Comparing band gap, elastic constant C12 and Poisson's ratio among crystals of three elements

The following table gives calculated values for the band gap, elastic constant C12 and Poisson's ratio of 6 crystals of three elements. The calculations were carried out in CP2K with optB88-vdW.

| crystal | band gap (eV) | C12 (GPa) | Poisson's ratio |
|---|---|---|---|
| TaNbC2 (P4/mmm) | 0.0 | 224.3 | 0.2348 |
| LaTlS2 (R-3m) | 1.9 | 27.0 | 0.2785 |
| K2PtH4 (I4/mmm) | 2.6 | 11.9 | 0.2888 |
| LuPd2Sn (Heusler) | 0.0 | 106.7 | 0.3752 |
| Pt2NCl (P-4m2) | 0.0 | 63.8 | 0.3763 |
| LiAgCl2 (R3m) | 2.3 | 19.2 | 0.4241 |

The table suggests an inverse connection between elastic constant C12 and band gap. Crystals with a higher elastic constant C12 usually show a smaller band gap.